For 6 point defects in crystals that contain oxygen I give here the maximum atomic spin moment and maximum gap near the Fermi level. The values come from my own calculations with PBE0, run in the unnamed code. The structures used here had been relaxed beforehand with HSE06, not with the method of the calculations themselves.

| crystal | crystal structure | defect | max. spin moment of an atom (μB) | max. gap near the Fermi level (eV) |
|---|---|---|---|---|
| Y2O3 | Ia-3 | far pair of Au dopants, cell of 40 atoms | 0.9 | 2.48 |
| MgAl2O4 | Cmcm | P-doped, cell of 70 atoms | 0.4 | 3.19 |
| Bi2SeO2 | I4/mmm | Mo-doped, cell of 25 atoms | 1.8 | 1.53 |
| Sr4SnO6 | R-3c | Bi-doped, cell of 44 atoms | 0.2 | 1.94 |
| InGaZnO4 | R3m | Mn-doped, cell of 28 atoms | 4.3 | 2.40 |
| AuO | P2_1/c | N-doped, cell of 32 atoms | 0.7 | 1.60 |

The maximum gap near the Fermi level ranges from 1.53 eV for Mo-doped Bi2SeO2 to 3.19 eV for P-doped MgAl2O4. Knowing the maximum gap near the Fermi level of a crystal in this table tells little about its maximum atomic spin moment.